**Mean nearest-neighbour distance and minimum optical phonon frequency for crystals of three elements**

For 12 crystals of three elements we calculated the mean nearest-neighbour distance and minimum optical phonon frequency with r2SCAN in the unnamed plane-wave code. The values are set out in the following table. Mean atomic mass is included for reference. It is set by the formula and is not a calculated quantity.

| crystal | mean nearest-neighbour distance (Å) | mean atomic mass (u) | min. optical phonon at Γ (cm⁻¹) |
|---|---|---|---|
| In7CuAu4 (P-43m) | 2.78 | 137.9 | 35 |
| LaAuPb (P6_3mc) | 3.00 | 181.0 | 53 |
| ScAlN2 (Pmmn) | 2.07 | 25.0 | 123 |
| Si3GeO8 (Pmmm) | 1.78 | 23.7 | 203 |
| CaLiSn (P-6m2) | 2.98 | 55.2 | 67 |
| SrAuAs (P6_3/mmc) | 2.85 | 119.8 | 52 |
| BaIF (P4/nmm) | 3.00 | 94.4 | 65 |
| InAuSn (I4/mmm) | 2.84 | 143.5 | -30 |
| CuAgBr2 (P3m1) | 2.50 | 82.8 | 20 |
| SrRu2O6 (P-31m) | 2.00 | 42.9 | 105 |
| MgAs2O6 (C2/m) | 1.72 | 30.0 | 87 |
| LaPd2Si3 (P6/mmm) | 2.67 | 72.7 | 37 |

Crystals whose minimum optical phonon frequency is higher mostly show a lower mean atomic mass. Compare LaAuPb with CuAgBr2: minimum optical phonon frequency 53 cm⁻¹ against 20 cm⁻¹, mean atomic mass 181.0 u against 82.8 u. Here the higher minimum optical phonon frequency comes with a higher mean atomic mass, contrary to the tendency. BaIF and LaPd2Si3 are a further exception: BaIF has the higher minimum optical phonon frequency (65 cm⁻¹ against 37 cm⁻¹), yet its mean atomic mass, at 94.4 u, is higher than that of LaPd2Si3 at 72.7 u. For the 3 entries that contain oxygen, the mean minimum optical phonon frequency is 132 cm⁻¹. The remaining entries have a mean of 47 cm⁻¹. The highest minimum optical phonon frequency belongs to Si3GeO8 (203 cm⁻¹) and the lowest to InAuSn (-30 cm⁻¹). A negative figure in the phonon frequency column marks an imaginary frequency. It follows that the structure is not stable in its present form.